Calculated with PBEsol in VASP, the surface energy, mean nearest-neighbour distance and density of states near the Fermi level of 8 films with (100) faces are listed here.

| crystal | crystal structure | film | surface energy (J/m²) | mean nearest-neighbour distance (Å) | DOS within 0.2 eV of the Fermi level (states/eV per atom) |
|---|---|---|---|---|---|
| MnFeCo(100) | I4mm | 7.0 Å | 2.8 | 2.382 | 1.23 |
| ZrCo2Si2(100) | I4/mmm | 3.7 Å | 2.7 | 2.303 | 0.91 |
| TaNi3(100) | Pmmn | 8.4 Å | 2.6 | 2.483 | 0.67 |
| PdSi(100) | Pnma | 5.6 Å | 1.8 | 2.395 | 0.44 |
| CrO2(100) | P4_2/mnm | 6.6 Å | 1.2 | 1.821 | 0.41 |
| MgCuO2(100) | Pmn2_1 | 8.3 Å | 1.1 | 1.894 | 0.55 |
| SrAl4(100) | I4/mmm | 8.8 Å | 0.9 | 2.788 | 0.43 |
| Ag3Sb(100) | Pmmn | 12.0 Å | 0.7 | 2.907 | 0.28 |

- Surface energy ranges from 0.7 J/m² for Ag3Sb(100) to 2.8 J/m² for MnFeCo(100).
- Where the density of states near the Fermi level is higher, the surface energy is mostly higher too.
- The tendency fails for MgCuO2(100) and PdSi(100): density of states near the Fermi level 0.55 states/eV per atom against 0.44 states/eV per atom, surface energy 1.1 J/m² against 1.8 J/m². The crystal with the higher density of states near the Fermi level, MgCuO2(100), has the lower surface energy.